The table lists the lattice parameter c and effective electron mass of 6 crystals of space group Cm that contain chlorine, calculated with PBE in VASP 6.6.1.

```
crystal       c (Å)  electron mass (mₑ)
Ag10P2S8ICl3   6.48                0.22
BiSb3PClO4     7.95                0.32
Bi3SbPClO4     8.03                0.35
Cs2SnI3BrCl2   8.21                0.38
BaMgCl2F2      6.94                1.05
K4P3Cl3        8.95                1.47
```

Of the crystals listed, K4P3Cl3 has the largest effective electron mass, 1.47 mₑ, and Ag10P2S8ICl3 has the smallest, 0.22 mₑ. In most of the table, where the lattice parameter c is larger, the effective electron mass is larger as well. Compare Bi3SbPClO4 (lattice parameter c 8.03 Å, effective electron mass 0.35 mₑ) with BaMgCl2F2 (lattice parameter c 6.94 Å, effective electron mass 1.05 mₑ). The lattice parameter c is larger for Bi3SbPClO4, but the effective electron mass is smaller, contrary to the tendency.